Results for point defects in crystals that contain vanadium: maximum atomic spin moment and density of states near the Fermi level

In the table that follows, 12 point defects in crystals that contain vanadium are listed together with their maximum atomic spin moment and density of states near the Fermi level. These values were not measured but calculated, with PBE in SIESTA 5.4.2. All structures used here had first been relaxed with PBEsol.

\begin{tabular}{lrrrr}
\hline
crystal & crystal structure & defect & max. spin moment of an atom (μB) & DOS within 0.4 eV of the Fermi level (states/eV per atom) \\
\hline
VCr2O4 & spinel & V vacancy, cell of 27 atoms & 2.92 & 0.23 \\
V6O7F5 & Amm2 & C interstitial, cell of 37 atoms & 2.02 & 0.47 \\
VBO3 & R-3c & Ti-doped, cell of 40 atoms & 1.98 & 0.41 \\
VGe3 & Pm-3n & V vacancy, cell of 31 atoms & 1.77 & 0.62 \\
NbV2WO8 & Cmm2 & Nb-on-V antisite (site 2 of 2), cell of 24 atoms & 1.69 & 0.38 \\
V2Al3As3 & R32 & 8.33\% Mg & 1.42 & 0.57 \\
TiVO4 & Cmmm & Nb-doped, cell of 24 atoms & 1.21 & 0.34 \\
VTl2CS & P-6m2 & N-doped, cell of 35 atoms & 1.20 & 0.45 \\
VO2 & P4\_2/mnm & O interstitial, cell of 25 atoms & 1.14 & 0.47 \\
TiV3O8 & C2/m & Bi-doped, cell of 36 atoms & 1.04 & 0.37 \\
VSi5C6 & P-4m2 & 10\% Sb & 0.66 & 0.24 \\
ScV4N5 & P4/mmm & N vacancy (4-fold site), cell of 29 atoms & 0.12 & 0.55 \\
\hline
\end{tabular}

The maximum atomic spin moment and the density of states near the Fermi level did not show any clear connection here. Of all the crystals listed, the V vacancy in VGe3 had the highest density of states near the Fermi level and the V vacancy in VCr2O4 the lowest.